## Films that contain silicon: work function and density of states near the Fermi level

This table summarises the work function and density of states near the Fermi level of 7 films that contain silicon. The values are not measured but were calculated with vdW-DF-cx in VASP. These calculations start from structures that had already been relaxed with PBEsol.

| crystal | crystal structure | film | work function (eV) | DOS within 0.2 eV of the Fermi level (states/eV per atom) |
|---|---|---|---|---|
| CoSi2(111) | fluorite | 9.2 Å | 5.29 | 0.7 |
| TiMoSi2(010) | P2_1/m | 9.9 Å | 4.63 | 0.7 |
| LaSi(010) | Pnma | 7.9 Å | 3.04 | 0.8 |
| Ti2Si3Ge(100) | C2 | 6.3 Å | 4.35 | 0.7 |
| AlNiRuSi3(101) | – | 13 Å, Al at the surface | 4.41 | 0.4 |
| TaSi2(0001) | P6_222 | 13.1 Å | 4.34 | 0.6 |
| MoSi2(001) | I4/mmm | 15.6 Å | 4.59 | 0.2 |

The density of states near the Fermi level is highest for LaSi(010), at 0.8 states/eV per atom, and lowest for MoSi2(001), at 0.2 states/eV per atom. In these data, knowledge of the density of states near the Fermi level gives little indication of the work function.